For 8 crystals that contain cobalt we have calculated the magnetocrystalline anisotropies per volume with LDA, using GPAW, and the results are collected in the following table. A word on the structures: they were relaxed with PBEsol before the calculations reported here. The mean atomic mass in the table is not a result of the calculations. It follows directly from the formula.

```
crystal	structure	magnetic anisotropy per volume, positive for an easy axis (MJ/m³)	mean atomic mass (u)
Co2PdPt	Pmmm	5.141	104.8
FeCoPdPt	Pmmm	4.903	104.1
FeCoNiPt	Pmmm	7.444	92.1
CoPd	R-3m	1.761	82.7
CrCoGe	P6_3/mmc	0.220	61.2
CoNi	WC type	1.056	58.8
AlCo3	Cu3Au type	0.000	50.9
MnAlCo2	Heusler	0.000	49.9
```

If we separate the 3 crystals that contain platinum from the rest, the mean magnetocrystalline anisotropy per volume is 5.829 MJ/m³ in the first group and 0.607 MJ/m³ in the second. As a broad tendency, the crystals with the higher magnetocrystalline anisotropy per volume are also those with the higher mean atomic mass, but the tendency admits exceptions. Exceptions exist, and FeCoNiPt and Co2PdPt provide one. Although FeCoNiPt has the higher magnetocrystalline anisotropy per volume of the two, 7.444 MJ/m³ against 5.141 MJ/m³, its mean atomic mass of 92.1 u is lower than that of Co2PdPt, 104.8 u.